## The maximum zone-centre phonon frequency without LO shift, volume per atom, minimum optical phonon frequency and lattice thermal conductivity at 300 K of crystals of two elements

Using UPET and PET-MAD-S 1.6+D3(BJ), we obtained the maximum zone-centre phonon frequency without LO shift, volume per atom, minimum optical phonon frequency and lattice thermal conductivity at 300 K of 17 crystals of two elements, listed in the table that follows.

| crystal | structure | max. phonon at Γ, no LO shift (cm⁻¹) | volume per atom (Å³) | min. optical phonon at Γ (cm⁻¹) | lattice thermal conductivity at 300 K (W/(m K)) |
|---|---|---|---|---|---|
| PdO2 | CdI2 type | 557.6 | 11.1 | 502.35 | 135.23 |
| Al2O3 | R-3c | 754.0 | 8.4 | 308.28 | 34.92 |
| SiC | wurtzite | 835.3 | 10.3 | 261.29 | 498.08 |
| SnS2 | CdI2 type | 353.7 | 22.9 | 203.22 | 10.23 |
| SiC | P6_3mc | 916.0 | 10.2 | 191.60 | 379.32 |
| HfS2 | CdI2 type | 323.6 | 22.4 | 170.77 | 11.63 |
| AlF3 | R-3c | 693.1 | 10.5 | 138.39 | 20.41 |
| CdCl2 | R-3m | 235.1 | 24.7 | 132.11 | 2.64 |
| SnSe2 | CdI2 type | 252.8 | 26.1 | 116.09 | 5.40 |
| AlP | wurtzite | 443.8 | 20.3 | 112.18 | 121.22 |
| GaP | wurtzite | 370.4 | 19.9 | 81.01 | 107.88 |
| AsP5 | Cm | 434.7 | 20.3 | 79.83 | 19.16 |
| SbP5 | Cm | 431.9 | 21.4 | 77.89 | 11.28 |
| InP | wurtzite | 328.8 | 25.4 | 53.03 | 65.93 |
| ZnTe | wurtzite | 185.6 | 28.0 | 45.15 | 27.88 |
| MgTe | wurtzite | 284.7 | 33.2 | 39.87 | 12.71 |
| MoSe2 | P6_3/mmc | 354.9 | 20.7 | -27.87 | 39.39 |

On the whole, the maximum zone-centre phonon frequency without LO shift rises with the lattice thermal conductivity at 300 K. One departure concerns ZnTe and SnS2. With 27.88 W/(m K), ZnTe has a higher lattice thermal conductivity at 300 K than SnS2 with 10.23 W/(m K), but its maximum zone-centre phonon frequency without LO shift is lower: 185.6 cm⁻¹ compared with 353.7 cm⁻¹.

The phonon frequencies in the table follow the usual convention, with imaginary frequencies given a negative sign. A structure with such a frequency is not stable in this form.